Minimum optical phonon frequency, mean nearest-neighbour distance, maximum zone-centre phonon frequency without LO shift and density of crystals of space group P3m1 that contain nitrogen

For 11 crystals of space group P3m1 that contain nitrogen I calculated the minimum optical phonon frequency, mean nearest-neighbour distance, maximum zone-centre phonon frequency without LO shift and density with MACE-MPA-0, using MACE. The results are in the table below.

| crystal | min. optical phonon at Γ (cm⁻¹) | mean nearest-neighbour distance (Å) | max. phonon at Γ, no LO shift (cm⁻¹) | density (g/cm³) |
|---|---|---|---|---|
| GaIn5As3N3 | -173.1 | 2.526 | 335.4 | 7.182 |
| TaV2CN2 | 105.3 | 2.110 | 485.4 | 9.179 |
| NbMoN | 111.0 | 2.127 | 495.4 | 8.854 |
| WMoN2 | 82.8 | 1.979 | 538.8 | 10.791 |
| Ti2V3MoN6 | -50.4 | 2.081 | 548.0 | 6.400 |
| TaCrMo2N4 | 98.9 | 2.151 | 576.1 | 10.013 |
| HfNbCN | 148.9 | 2.248 | 615.2 | 10.658 |
| Al3In3P4N2 | 40.0 | 2.250 | 642.5 | 4.037 |
| HgSiBiN | 26.1 | 2.130 | 726.6 | 8.006 |
| AlGa4BN6 | -58.2 | 1.846 | 986.4 | 5.266 |
| Sc3In3B2N8 | -283.9 | 1.918 | 1033.5 | 4.827 |

Where the minimum optical phonon frequency is higher, the density is usually higher too. One case against the trend: for Al3In3P4N2 the minimum optical phonon frequency is 40.0 cm⁻¹ and the density is 4.037 g/cm³, for GaIn5As3N3 the minimum optical phonon frequency is -173.1 cm⁻¹ and the density is 7.182 g/cm³. The higher minimum optical phonon frequency here comes with the lower density. Of all entries, WMoN2 has the highest density, at 10.791 g/cm³, and Al3In3P4N2 has the lowest, at 4.037 g/cm³. The table gives imaginary phonon frequencies with a minus sign. I take any such value to mean that the structure is not stable in this form.